Calculated elastic constant C13 and lattice parameter a of crystals of space group P-31m that contain oxygen

The elastic constant C13 and lattice parameter a of 15 crystals of space group P-31m that contain oxygen were calculated with MACE-MPA-0 in MACE 0.3.16 and are listed below.

| crystal | C13 (GPa) | a (Å) |
|---|---|---|
| PbSb2O6 | 45.83 | 5.368 |
| SrAs2O6 | 46.91 | 4.952 |
| Ti6NO2 | 127.92 | 5.157 |
| LiInPb2O6 | 65.31 | 5.536 |
| ScAl5Ag6O12 | 62.95 | 5.159 |
| CaPbSb4O12 | 46.64 | 5.332 |
| LiAlPb2O6 | 64.10 | 5.375 |
| CaRu2O6 | 41.18 | 5.266 |
| SnSb2O6 | 54.95 | 5.370 |
| BaNb2O6 | 39.40 | 5.431 |
| CdAs2O6 | 63.30 | 4.921 |
| Al5GaAg6O12 | 67.65 | 5.102 |
| PbAs2O6 | 48.00 | 4.979 |
| HgAs2O6 | 69.68 | 4.955 |
| LiGaPb2O6 | 69.29 | 5.452 |

The elastic constant C13 does not follow the lattice parameter a in any clear way.